Table of minimum direct gaps for crystals that contain carbon

This log entry collects the minimum direct gaps of 10 crystals that contain carbon, calculated at the r2SCAN+D4 level in VASP. The geometries used here come from an earlier relaxation with r2SCAN. The mean atomic mass is not a calculated result but follows directly from the formula.

| crystal | mean atomic mass (u) | minimum direct gap (eV) |
|---|---|---|
| LaCO (C2/m) | 56 | 3.393 |
| CsLuC2O6 (C2/c) | 43 | 5.247 |
| BaMgC2O6 (R-3m) | 28 | 4.807 |
| SrCaC2O6 (Pmc2_1) | 25 | 5.503 |
| CaC2 (C2/c) | 21 | 3.002 |
| CaC2 (R-3m) | 21 | 4.324 |
| CaC2 (C2/m) | 21 | 3.114 |
| SiC (wurtzite) | 20 | 4.487 |
| SiC (P3m1) | 20 | 3.546 |
| SiC (zinc blende) | 20 | 5.060 |

- The largest minimum direct gap in the table belongs to SrCaC2O6 (5.503 eV), the smallest minimum direct gap to CaC2 (C2/c) (3.002 eV).
- Across these crystals, mean atomic mass and minimum direct gap do not follow each other in any evident way.
- Averaged over the 4 crystals that contain oxygen, the minimum direct gap is 4.737 eV. The remaining crystals average 3.922 eV.